# Calculated mean nearest-neighbour distance, Fermi velocity and lattice parameter c of crystals of space group P-3m1

Table 1 gives calculated values of mean nearest-neighbour distance, Fermi velocity and lattice parameter c for 6 crystals of space group P-3m1. The calculations used rSCAN and were run in GPAW.

\begin{tabular}{lrrr}
\hline
crystal & mean nearest-neighbour distance (Å) & mean Fermi velocity (×10⁵ m/s) & c (Å) \\
\hline
AlMoN2 & 2.05 & 6.66 & 5.275 \\
CrMoN2 & 2.06 & 4.58 & 5.365 \\
RuMoN2 & 2.15 & 3.76 & 5.435 \\
VMoN2 & 2.09 & 4.93 & 5.457 \\
TiMoN2 & 2.13 & 3.76 & 5.529 \\
SiSn & 2.55 & 4.39 & 7.095 \\
\hline
\end{tabular}

Where the Fermi velocity is higher, the mean nearest-neighbour distance is usually smaller. SiSn runs against this tendency when compared with TiMoN2. Its Fermi velocity is higher, with 4.39 ×10⁵ m/s as opposed to 3.76 ×10⁵ m/s. Its mean nearest-neighbour distance, however, is larger, with 2.55 Å as opposed to 2.13 Å.